Here are 13 crystals that contain germanium. For each I give the effective electron mass, minimum direct gap and effective hole mass as I calculated them at the PBE+D3(BJ) level with CP2K. I should mention that the geometries were relaxed beforehand with PBEsol.

| crystal | electron mass (mₑ) | minimum direct gap (eV) | hole mass (mₑ) |
|---|---|---|---|
| Zn2SiGeN4 (Pc) | 0.3 | 2.757 | 0.727 |
| Li2GePbS4 (I-4) | 0.9 | 1.657 | 0.954 |
| SiGe2SnO8 (C2/m) | 0.2 | 1.716 | 1.452 |
| Cs2Ag2SiGeO6 (C2) | 0.4 | 1.712 | 1.214 |
| Rb2Ge2I3Br3 (Cm) | 0.1 | 0.490 | 0.054 |
| SiGe5N8 (F-43m) | 0.4 | 1.980 | 0.716 |
| CaLiGeHO4 (P2_1) | 0.5 | 4.260 | 1.775 |
| SiGeSn2O8 (P2/m) | 0.2 | 1.457 | 1.488 |
| SiGeSnN4 (Cm) | 0.3 | 1.258 | 0.685 |
| Rb2Ag2SiGeO6 (C2) | 0.4 | 1.621 | 1.166 |
| Cs2Ge2I3Br3 (Cm) | 0.1 | 0.514 | 0.058 |
| Mg2SiGeO6 (R3) | 0.4 | 4.748 | 2.118 |
| Si5GeN8 (Cc) | 0.6 | 4.322 | 1.460 |

The spread in effective hole mass is set by Mg2SiGeO6, at 2.118 mₑ, and Rb2Ge2I3Br3, at 0.054 mₑ. I see a general trend: a larger effective hole mass usually comes with a larger minimum direct gap. One case that goes against this is SiGeSn2O8 and Zn2SiGeN4: SiGeSn2O8 has the larger effective hole mass of the two (1.488 mₑ against 0.727 mₑ), yet its minimum direct gap of 1.457 eV is smaller than the 2.757 eV of Zn2SiGeN4. Among the 6 crystals that contain oxygen, the mean effective hole mass is 1.535 mₑ, compared with 0.665 mₑ for the remaining ones. Take SiGeSn2O8 and Si5GeN8: the effective hole mass hardly differs (1.488 mₑ against 1.460 mₑ), while the minimum direct gap goes from 1.457 eV to 4.322 eV. Whether all these crystals can be made is not something these calculations reveal, and some of them exist only on paper.